### Crystals that contain molybdenum: longitudinal speed of sound and mean nearest-neighbour distance

Here are 13 crystals that contain molybdenum. The columns show longitudinal speed of sound and mean nearest-neighbour distance. These are calculated values. The method is PET-MAD-S 1.6, and the program is UPET. The atomic mass column needs no calculation. The formula fixes it.

| crystal | longitudinal speed of sound (km/s) | mean atomic mass (u) | mean nearest-neighbour distance (Å) |
|---|---|---|---|
| HfTiWMoSi4 (Pmm2) | 5.395 | 77 | 2.606 |
| RhIrMo6 (Pm-3) | 5.096 | 109 | 2.536 |
| VMoSi2 (Pmmm) | 6.703 | 51 | 2.514 |
| NbMoN2 (P-6m2) | 7.222 | 54 | 2.185 |
| W2MoSi6 (C222) | 6.732 | 70 | 2.558 |
| NaMoO3 (cubic perovskite) | 7.975 | 33 | 2.092 |
| MoGeC2 (R3m) | 6.803 | 48 | 1.995 |
| TaWMo2N4 (Pmm2) | 6.046 | 77 | 2.181 |
| Ti2MoCN2 (I4/mmm) | 8.122 | 39 | 2.122 |
| WMoS2O2 (Cmmm) | 6.828 | 63 | 2.132 |
| Zr2WMo3N6 (Cm) | 6.918 | 62 | 2.176 |
| Ta2Nb2MoC5 (R-3m) | 6.394 | 70 | 2.219 |
| TiMoN2 (P-6m2) | 7.962 | 43 | 2.132 |

The top value of the longitudinal speed of sound belongs to Ti2MoCN2: 8.122 km/s. The bottom value belongs to RhIrMo6: 5.096 km/s. The longitudinal speed of sound and the mean atomic mass tend to move in opposite directions. A higher longitudinal speed of sound usually comes with a lower mean atomic mass. WMoS2O2 and VMoSi2 break this trend. WMoS2O2 has the higher longitudinal speed of sound of the two, 6.828 km/s against 6.703 km/s. Yet its mean atomic mass is higher: 63 u against 51 u.